Listed here are the density of states near the Fermi level and change in volume per atom of 9 point defects in crystals that contain scandium. All values were obtained from r2SCAN calculations run in the unnamed plane-wave code.

```
crystal   crystal structure                      defect  DOS within 0.4 eV of the Fermi level (states/eV per atom)  change in volume (%)
Sc3InN                Pm-3m                    12.5% Pb                                                      0.470                  0.10
Sc9ZrIn2             P4/mmm                    11.1% Hf                                                      1.218                 -1.15
ScRu              CsCl type                    6.25% Zr                                                      0.761                  0.33
ScZr3Co8                R3m  Ti-doped, cell of 48 atoms                                                      1.214                 -0.49
YSc4N5               I4/mmm  Hf-doped, cell of 50 atoms                                                      0.072                 -1.36
ScNbB2               Pmn2_1   C-doped, cell of 32 atoms                                                      0.491                 -0.88
Sc2C              CdI2 type   W-doped, cell of 27 atoms                                                      0.791                 -2.82
ScAl2           cubic Laves                    12.5% Hf                                                      0.462                 -0.76
Sc5N4                  R-3m                     6.25% P                                                      0.321                  3.23
```

In terms of density of states near the Fermi level, Sc9ZrIn2 with 11.1% Hf comes out on top with 1.218 states/eV per atom, and Hf-doped YSc4N5 at the bottom with 0.072 states/eV per atom. No consistent tendency linking change in volume per atom to density of states near the Fermi level can be made out from these data. Averaged over the 3 crystals that contain nitrogen, the density of states near the Fermi level comes to 0.288 states/eV per atom, while the other crystals give a mean of 0.823 states/eV per atom.